# A table of crystals of the Cu3Au type: lattice parameter a and transverse speed of sound

Using r2SCAN in GPAW 26.7.0, we calculated the lattice parameter a and transverse speed of sound of 10 crystals of the Cu3Au type, and the results are collected in the table below.

```
crystal  a (Å)  transverse speed of sound (km/s)
CaPb3    4.912                               1.4
YTl3     4.719                               1.3
CaIn3    4.675                               2.0
YGa3     4.240                               2.6
Mg3P     4.218                               2.7
MnAg3    4.095                               1.8
LiGa3    4.014                               2.1
NbIr3    3.901                               3.4
GaRu3    3.805                               2.1
FeNi3    3.520                               3.5
```

- The transverse speed of sound and the lattice parameter a pull in opposite directions for most of these crystals, a higher transverse speed of sound generally coming with a smaller lattice parameter a.
- The comparison of Mg3P with GaRu3 goes against the trend. With 2.7 km/s to 2.1 km/s, Mg3P has the higher transverse speed of sound, but with 4.218 Å to 3.805 Å, its lattice parameter a is the larger of the two.
- Of all the crystals here, CaPb3 has the largest lattice parameter a, at 4.912 Å, and FeNi3 the smallest lattice parameter a, at 3.520 Å.